The density of states near the Fermi level, work function and surface energy shown below for 6 films that contain lead were calculated with LDA, with every run done in VASP 6.6.1.

| crystal | crystal structure | film | DOS within 0.2 eV of the Fermi level (states/eV per atom) | work function (eV) | surface energy (J/m²) |
|---|---|---|---|---|---|
| CoAuPb4(100) | I422 | 10.3 Å | 0.752 | 4.1 | 0.465 |
| Ti3Pb(0001) | P6_3/mmc | 4.7 Å | 1.921 | 4.4 | 1.574 |
| RhPb(10-11) | P6/mmm | 7.6 Å | 0.739 | 4.4 | 1.229 |
| Si2Pb3C(100) | I-4m2 | 6.2 Å | 0.420 | 4.3 | 0.443 |
| AlCo2Pb2(10-10) | P-3m1 | 10.4 Å | 0.968 | 4.2 | 1.676 |
| TlPb(11-20) | R-3m | 5.1 Å | 0.542 | 4.2 | 0.504 |

Sorting the table by density of states near the Fermi level shows the surface energy mostly increasing along with it. Compare CoAuPb4(100) and RhPb(10-11). The density of states near the Fermi level of CoAuPb4(100) (0.752 states/eV per atom) is higher than that of RhPb(10-11) (0.739 states/eV per atom), but the surface energy of CoAuPb4(100) (0.465 J/m²) is lower than that of RhPb(10-11) (1.229 J/m²). The highest density of states near the Fermi level in the table, 1.921 states/eV per atom, is found for Ti3Pb(0001). At the other end, Si2Pb3C(100) has the lowest density of states near the Fermi level, 0.420 states/eV per atom. Although the density of states near the Fermi level of CoAuPb4(100) (0.752 states/eV per atom) is close to that of RhPb(10-11) (0.739 states/eV per atom), their surface energy differs clearly, at 0.465 J/m² and 1.229 J/m².